Calculated substitution energy, change in volume per atom and distance to the site's neighbours for bismuth-doped crystals

The table covers 13 bismuth-doped crystals. Its columns give the substitution energy, change in volume per atom and distance to the site's neighbours, computed with PET-MAD-S 1.6 in UPET.

```json
[
  {"crystal": "PtTeSe", "crystal structure": "P3m1", "defect": "Bi-doped, cell of 27 atoms", "substitution energy (eV)": 0.1, "change in volume (%)": 1.585, "mean distance to neighbours (Å)": 2.77},
  {"crystal": "Au2Pb", "crystal structure": "cubic Laves", "defect": "Bi-doped, cell of 24 atoms", "substitution energy (eV)": 0.1, "change in volume (%)": -0.006, "mean distance to neighbours (Å)": 3.38},
  {"crystal": "SiGe2Pb", "crystal structure": "R3m", "defect": "Bi-doped, cell of 28 atoms", "substitution energy (eV)": 0.2, "change in volume (%)": 0.516, "mean distance to neighbours (Å)": 2.73},
  {"crystal": "La4Sb3", "crystal structure": "I-43d", "defect": "Bi-doped, cell of 28 atoms", "substitution energy (eV)": 0.4, "change in volume (%)": 0.355, "mean distance to neighbours (Å)": 3.39},
  {"crystal": "HfTiNi2Sn2", "crystal structure": "Pmn2_1", "defect": "Bi-doped, cell of 24 atoms", "substitution energy (eV)": 0.8, "change in volume (%)": 0.748, "mean distance to neighbours (Å)": 2.89},
  {"crystal": "CdPbS2", "crystal structure": "R-3m", "defect": "Bi-doped, cell of 28 atoms", "substitution energy (eV)": 0.8, "change in volume (%)": -0.340, "mean distance to neighbours (Å)": 2.86},
  {"crystal": "Ti3Sb", "crystal structure": "Pm-3n", "defect": "Bi-doped, cell of 32 atoms", "substitution energy (eV)": 0.9, "change in volume (%)": 0.640, "mean distance to neighbours (Å)": 2.96},
  {"crystal": "PdIrGe", "crystal structure": "P4/nmm", "defect": "Bi-doped, cell of 24 atoms", "substitution energy (eV)": 1.5, "change in volume (%)": 2.957, "mean distance to neighbours (Å)": 2.65},
  {"crystal": "SiGe", "crystal structure": "Imm2", "defect": "Bi-doped, cell of 32 atoms", "substitution energy (eV)": 1.5, "change in volume (%)": 2.382, "mean distance to neighbours (Å)": 2.64},
  {"crystal": "NbSiAs", "crystal structure": "P4/nmm", "defect": "Bi-doped, cell of 24 atoms", "substitution energy (eV)": 1.6, "change in volume (%)": 2.557, "mean distance to neighbours (Å)": 2.95},
  {"crystal": "Si5Ge2C3", "crystal structure": "Cm", "defect": "Bi-doped, cell of 30 atoms", "substitution energy (eV)": 2.8, "change in volume (%)": 4.186, "mean distance to neighbours (Å)": 2.40},
  {"crystal": "NiSi2", "crystal structure": "fluorite", "defect": "Bi-doped, cell of 24 atoms", "substitution energy (eV)": 3.5, "change in volume (%)": 6.667, "mean distance to neighbours (Å)": 2.51},
  {"crystal": "ZrHfN2", "crystal structure": "P-3m1", "defect": "Bi-doped, cell of 32 atoms", "substitution energy (eV)": 7.1, "change in volume (%)": 2.679, "mean distance to neighbours (Å)": 2.43}
]
```

Crystals with a higher substitution energy tend to have a larger change in volume per atom as well. The rule is not strict. Compare Bi-doped CdPbS2 and Bi-doped PtTeSe. Bi-doped CdPbS2 has the higher substitution energy, 0.8 eV against 0.1 eV. But its change in volume per atom, −0.340 %, is smaller than the 1.585 % of Bi-doped PtTeSe.

The defects are neutral. Their energies are for atoms exchanged with the pure elements.